## Calculated formation energy, volume per atom and density for crystals that contain germanium

For 14 crystals that contain germanium we calculated the formation energy, volume per atom and density with MACE-MPA-0, using MACE 0.3.16, and the results are collected in the table below. Unlike the other columns, the mean atomic mass comes straight from the chemical formula and was not calculated.

\begin{tabular}{lrrrr}
\hline
crystal & formation energy (eV/atom) & volume per atom (Å³) & density (g/cm³) & mean atomic mass (u) \\
\hline
GeCO4 (P4/nbm) & -0.91 & 8.155 & 5.0 & 24.77 \\
ZrTi2NbGe4O16 (I222) & -2.42 & 12.173 & 4.7 & 34.43 \\
Li4Hf2SiGeO10 (P-4m2) & -2.78 & 11.363 & 5.2 & 35.86 \\
HfSi2GeO8 (Imm2) & -2.65 & 9.566 & 6.3 & 36.27 \\
Al2Ge (I4/mcm) & 0.11 & 18.493 & 3.8 & 42.20 \\
SiGe (NiAs type) & 0.35 & 18.379 & 4.5 & 50.36 \\
Si5GeSn2 (Pm) & 0.09 & 24.061 & 3.9 & 56.31 \\
Ti3V2Ge3 (P6\_3/mcm) & -0.61 & 15.190 & 6.3 & 57.92 \\
Mo2Si3Ge (Amm2) & -0.40 & 13.978 & 6.9 & 58.13 \\
Si3Ge9Sn4 (P3m1) & 0.07 & 25.562 & 4.9 & 75.80 \\
NiPdGe (P4/nmm) & -0.46 & 13.969 & 9.4 & 79.25 \\
Ge2SnAs (Pmm2) & 0.17 & 21.661 & 6.5 & 84.72 \\
Ge3SnTe4 (C2/m) & -0.15 & 28.401 & 6.2 & 105.88 \\
PdPtGe2 (Pmn2\_1) & -0.48 & 16.632 & 11.2 & 111.69 \\
\hline
\end{tabular}

Across the table, the formation energy ranges from −2.78 eV/atom for Li4Hf2SiGeO10 to 0.35 eV/atom for SiGe. There is a general tendency for the formation energy to be higher where the volume per atom is larger. A counterexample is Ge3SnTe4, whose volume per atom (28.401 Å³) is larger than that of SiGe (18.379 Å³) but whose formation energy (−0.15 eV/atom) is lower than the value for SiGe (0.35 eV/atom). For the 4 crystals that contain oxygen, the mean formation energy comes to −2.19 eV/atom, and for the rest it comes to −0.13 eV/atom.